Computed density, volume per atom and formation energy for crystals that contain magnesium

For 13 crystals that contain magnesium, the table gives the density, volume per atom and formation energy. The calculations used PBE as implemented in GPAW. The column for mean atomic mass is derived from the formula alone.

```
crystal	density (g/cm³)	volume per atom (Å³)	formation energy (eV/atom)	mean atomic mass (u)
Mg3ZnO4 (Cmmm)	4.3	9.75	-2.34	25
Mg4SiSnO8 (P2/m)	4.3	10.33	-2.39	27
LiMgAlF6 (P312)	3.1	10.34	-3.38	19
MgZnSnO4 (Pmc2_1)	5.4	12.02	-1.84	39
MgCu2S2 (P-4m2)	4.0	17.71	-0.57	43
Mg2Zn (P-6m2)	3.2	19.99	0.00	38
Mg3Cd (P6_3/mmc)	3.5	21.80	-0.08	46
Mg3TeSe2 (P-3m1)	4.4	22.74	-1.07	60
CaMg4Mn (P-6m2)	2.2	24.48	0.22	32
SrCa2MgSi2 (P2_1/c)	2.5	27.46	-0.38	41
MgCdSe2 (P3m1)	4.3	28.22	-0.94	74
CaMg2Sb2 (P-3m1)	3.8	28.72	-0.72	66
MgMnTe2 (P-4m2)	4.3	32.48	-0.49	84
```

The volume per atom ranges from 9.75 Å³ for Mg3ZnO4 to 32.48 Å³ for MgMnTe2. There is a tendency for the mean atomic mass to increase with the volume per atom. CaMg4Mn and MgCu2S2 go against this tendency. The volume per atom of CaMg4Mn is larger (24.48 Å³ against 17.71 Å³), yet its mean atomic mass is lower (32 u against 43 u). The 3 crystals that contain oxygen have a mean volume per atom of 10.70 Å³. The others have a mean of 23.39 Å³.